Calculated ionisation energy and mean nearest-neighbour distance for films that contain phosphorus

The table below lists ionisation energy and mean nearest-neighbour distance for 16 films that contain phosphorus, all calculated with PBEsol in VASP 6.6.1.

| crystal | crystal structure | film | ionisation energy (eV) | mean nearest-neighbour distance (Å) |
|---|---|---|---|---|
| Al4InP5(11-20) | R3m | 3.9 Å | 5.91 | 2.32 |
| Al3In2P5(100) | Imm2 | 4.0 Å | 5.80 | 2.34 |
| Al2Ga3AsP4(010) | Cm | 3.9 Å | 5.67 | 2.30 |
| MgSiP2(010) | Pna2_1 | 8.1 Å | 5.61 | 2.27 |
| Al2Ga2InP5(11-20) | R3m | 5.9 Å | 5.50 | 2.36 |
| GaP(110) | zinc blende | 11.6 Å | 5.31 | 2.33 |
| AlSiP3(001) | Pnma | 12.1 Å | 5.11 | 2.24 |
| Al2SbP(11-20) | P3m1 | 6.1 Å | 5.10 | 2.42 |
| Ga3InAs2P2(010) | Cm | 10.0 Å | 5.09 | 2.39 |
| AlIn2SbP2(100) | Imm2 | 6.3 Å | 4.92 | 2.51 |
| GaInSbP(11-20) | R3m | 6.3 Å | 4.90 | 2.50 |
| In3Sb2P(11-20) | P3m1 | 6.7 Å | 4.82 | 2.68 |
| Cd2Si2SbP3(11-20) | – | 8 Å, Sb at the surface | 4.81 | 2.33 |
| SrInP(001) | – | 9 Å, In at the surface | 4.66 | 2.70 |
| AgBiPI(11-20) | R3m | 4.1 Å | 4.55 | 2.55 |
| SrIn2P2(11-20) | P6_3/mmc | 8.2 Å | 3.67 | 2.60 |

The largest mean nearest-neighbour distance in the table belongs to SrInP(001), at 2.70 Å, and the smallest to AlSiP3(001), at 2.24 Å. In most cases a higher ionisation energy goes along with a smaller mean nearest-neighbour distance. Al3In2P5(100) and AlSiP3(001) are a case where it does not hold. Al3In2P5(100) has 5.80 eV for ionisation energy and AlSiP3(001) has 5.11 eV, yet the mean nearest-neighbour distance of Al3In2P5(100) is larger, at 2.34 Å against 2.24 Å.